For this exercise I calculated the band gap and density of 17 crystals that contain arsenic with r2SCAN, running VASP, and collected the results in the table below.

| crystal | structure | band gap (eV) | density (g/cm³) |
|---|---|---|---|
| Al3InAs2P2 | Pm | 1.83 | 3.7 |
| ZnAl4As4S | R3m | 1.82 | 3.8 |
| CrAsO4 | Cmcm | 1.44 | 4.7 |
| AlGa2In2As5 | Cm | 0.69 | 5.1 |
| Ga4InAs5 | I-4m2 | 0.62 | 5.3 |
| AlTlAsP | Pmm2 | 0.47 | 5.6 |
| MgAs3P | Pc | 0.36 | 4.1 |
| Y4As2Te3 | P-43m | 0.26 | 4.3 |
| AlIn5SbAs5 | Pm | 0.25 | 5.3 |
| In7As6P | R3m | 0.17 | 5.4 |
| GaInAs2 | P3m1 | 0.16 | 5.4 |
| LaLuBiAs | R3m | 0.00 | 8.4 |
| CuAsN2 | C2 | 0.00 | 6.0 |
| YAs | CsCl type | 0.00 | 6.0 |
| ZnCdSnPbAs4 | I-4 | 0.00 | 6.1 |
| Cu3AsSe4 | I-42m | 0.00 | 5.6 |
| Ca3Ag3As2P | P-62m | 0.00 | 5.5 |

As a rule, where the band gap is larger, the density is lower. There are exceptions, such as AlGa2In2As5 and MgAs3P: AlGa2In2As5 has the larger band gap (0.69 eV against 0.36 eV), yet its density is higher (5.1 g/cm³ against 4.1 g/cm³). No crystal in the table has a density above that of LaLuBiAs (8.4 g/cm³) or below that of Al3InAs2P2 (3.7 g/cm³).